**Band gap, density, formation energy and volume per atom in a set of crystals that contain sodium**

I used CP2K with PBE+D3(BJ) to calculate the band gap, density, formation energy and volume per atom of 13 crystals that contain sodium, and the table lists the results.

| crystal | structure | band gap (eV) | density (g/cm³) | formation energy (eV/atom) | volume per atom (Å³) |
|---|---|---|---|---|---|
| Na3Bi | Fm-3m | 0.0 | 4.249 | -0.38 | 27.16 |
| NaLuBiI | P4/mmm | 0.0 | 7.360 | -1.00 | 30.11 |
| NaS | zinc blende | 0.0 | 1.507 | -0.13 | 30.33 |
| CsNa3 | P4/mmm | 0.0 | 1.661 | 0.06 | 50.45 |
| NaIn | Fd-3m | 0.0 | 4.721 | -0.19 | 24.23 |
| Na2InSn | P6_3/mmc | 0.0 | 4.073 | -0.14 | 28.49 |
| NaSb | rock salt | 0.0 | 4.138 | 0.22 | 29.05 |
| Na2In2SeO3 | Imm2 | 0.3 | 5.052 | -1.31 | 16.54 |
| RbNaSn2I6 | P4/mmm | 0.3 | 3.737 | -1.03 | 49.20 |
| NaZnAs | P4/nmm | 0.6 | 4.624 | -0.45 | 19.55 |
| Na2Bi2SeO3 | Imm2 | 1.5 | 5.894 | -1.02 | 20.81 |
| Na3PN2O6 | Imm2 | 2.4 | 2.175 | -1.20 | 14.25 |
| NaLiCl2 | R-3m | 5.6 | 2.208 | -1.99 | 18.96 |

NaSb has the highest formation energy in the table, at 0.22 eV/atom, while NaLiCl2 has the lowest, at -1.99 eV/atom. As a tendency, the band gap and the formation energy run in opposite directions: the crystals whose band gap is larger mostly have a formation energy that is lower. Na2Bi2SeO3 does not fit this tendency: its band gap is larger than that of Na2In2SeO3 (1.5 eV against 0.3 eV), yet its formation energy is higher (-1.02 eV/atom against -1.31 eV/atom).

With PBE+D3(BJ), calculated band gaps tend to be smaller than the measured values.